Table of outward shift of the neighbours and gap between filled and empty levels, calculated with r2SCAN in VASP, covering 12 selenium vacancies.

```
crystal      crystal structure                                              defect  mean outward shift of neighbours (Å)  gap between filled and empty levels (eV)
ZrHf2Se6                     –  Se vacancy (next to 3 Hf), sheet, cell of 26 atoms                                  0.34                                       0.0
GeSnTeSe                   R3m                        Se vacancy, cell of 27 atoms                                 -0.10                                       0.1
KPt2Se3                   R-3m                        Se vacancy, cell of 23 atoms                                 -0.15                                       0.2
Cd2HgTe2Se                P3m1                        Se vacancy, cell of 23 atoms                                 -0.05                                       0.7
BaGa4Se7                    Pc          Se vacancy (site 4 of 7), cell of 23 atoms                                 -0.18                                       0.9
GaSe                         –                 Se vacancy, sheet, cell of 35 atoms                                 -0.25                                       1.1
MgSe                 rock salt                        Se vacancy, cell of 53 atoms                                 -0.09                                       1.1
Mg5ZnCdSe7                Imm2          Se vacancy (site 2 of 7), cell of 27 atoms                                 -0.26                                       1.2
In2CdSe4                 P-42m                        Se vacancy, cell of 27 atoms                                 -0.12                                       1.5
NaGaSe2                 I4/mcm                        Se vacancy, cell of 31 atoms                                 -0.25                                       1.6
CdSe                  wurtzite                        Se vacancy, cell of 35 atoms                                 -0.40                                       1.6
Mg3Zn2CdSe6               P3m1          Se vacancy (site 2 of 6), cell of 35 atoms                                 -0.34                                       1.9
```

The outward shift of the neighbours broadly runs against the gap between filled and empty levels: a larger gap between filled and empty levels usually comes with a smaller outward shift of the neighbours. Compare the Se vacancy in MgSe with the Se vacancy in KPt2Se3: the Se vacancy in MgSe has the larger gap between filled and empty levels (1.1 eV against 0.2 eV) but the larger outward shift of the neighbours (-0.09 Å against -0.15 Å). Mean gap between filled and empty levels: 1.4 eV for the 5 crystals that contain cadmium, 0.7 eV for the rest. Of all entries, the Se vacancy in Mg3Zn2CdSe6 shows the largest gap between filled and empty levels (1.9 eV) and the Se vacancy in ZrHf2Se6 the smallest (0.0 eV).